SevenNet was used to calculate the Debye temperature, Young's modulus and lattice parameter a of 8 crystals of the Cu3Au type with SevenNet-l3i5, and the results were entered in the table.

| crystal | elastic Debye temperature (K) | Young's modulus (GPa) | a (Å) |
|---|---|---|---|
| CaSn3 | 128 | 22.20 | 4.7785 |
| Au3Pt | 162 | 82.00 | 4.1085 |
| Pd3Ru | 304 | 158.21 | 3.9147 |
| ScPd3 | 306 | 134.49 | 4.0149 |
| Ir3Si | 316 | 253.59 | 3.8274 |
| Cu3Pd | 331 | 138.65 | 3.7163 |
| NiIr3 | 335 | 298.47 | 3.7921 |
| CoNi3 | 510 | 270.67 | 3.5136 |

The highest Young's modulus was calculated for NiIr3, at 298.47 GPa, and the lowest Young's modulus for CaSn3, at 22.20 GPa. The table showed a tendency for crystals of higher Debye temperature to have a higher Young's modulus. An exception was ScPd3: its Debye temperature of 306 K was higher than the 304 K of Pd3Ru, yet its Young's modulus, 134.49 GPa, was lower than that of Pd3Ru, 158.21 GPa.